# Crystals of two elements, calculated mean nearest-neighbour distance, density and effective hole mass

The following mean nearest-neighbour distance, density and effective hole mass of 11 crystals of two elements come from calculations I ran in CP2K with optB88-vdW.

```
crystal          mean nearest-neighbour distance (Å)  density (g/cm³)  hole mass (mₑ)
CaH2 (Pnma)                                     2.28             2.00            1.68
NaS (P6_3/mmc)                                  2.55             2.05            0.95
CaF2 (fluorite)                                 2.37             3.14            2.00
SrF2 (fluorite)                                 2.52             4.22            2.24
TiO2 (Pbcn)                                     1.88             4.26            1.14
CsI (CsCl type)                                 3.97             4.47            0.84
Lu2S3 (R-3c)                                    2.64             6.29            0.51
SnC (P6_3mc)                                    2.22             6.46            0.26
WS2 (P6_3/mmc)                                  2.42             7.47            0.69
AuBr (I4_1/amd)                                 2.47             7.92            0.50
WO2 (P6_3/mmc)                                  2.05            10.44            0.46
```

At the top end of effective hole mass is SrF2 with 2.24 mₑ. At the bottom end is SnC with 0.26 mₑ. I see a general tendency for the effective hole mass to decrease as the density increases. SrF2 goes against this. Its density is higher than that of CaH2 (4.22 g/cm³ against 2.00 g/cm³), yet its effective hole mass is larger (2.24 mₑ against 1.68 mₑ). Although the density of SrF2 (4.22 g/cm³) is close to that of TiO2 (4.26 g/cm³), their values of effective hole mass, 2.24 mₑ and 1.14 mₑ, are well separated.